# A survey of crystals of three elements by calculated mean nearest-neighbour distance, density and density of states near the Fermi level

The table below collects the calculated mean nearest-neighbour distance, density and density of states near the Fermi level of 8 crystals of three elements, obtained with PBE+D2 in Quantum ESPRESSO.

| crystal | structure | mean nearest-neighbour distance (Å) | density (g/cm³) | DOS within 0.2 eV of the Fermi level (states/eV per atom) |
|---|---|---|---|---|
| V2CN | P4/mmm | 2.0608 | 6.063 | 0.66 |
| Ti4C3N | Pm-3m | 2.1501 | 5.043 | 0.22 |
| Co2PI | P-6m2 | 2.3909 | 7.432 | 0.75 |
| Ni2PI | P-6m2 | 2.4333 | 6.939 | 0.82 |
| Ni2SbAs | P-6m2 | 2.4700 | 8.340 | 0.52 |
| ScTiCu2 | P4/mmm | 2.6981 | 5.742 | 1.09 |
| InNiPd2 | F-43m | 2.7079 | 10.493 | 0.55 |
| CdSnAs2 | R-3m | 2.7974 | 7.218 | 0.53 |

Here the density of states near the Fermi level and the density appear to vary independently of each other. At the top of the range in density of states near the Fermi level stands ScTiCu2 with 1.09 states/eV per atom, while Ti4C3N, with 0.22 states/eV per atom, sits at the bottom.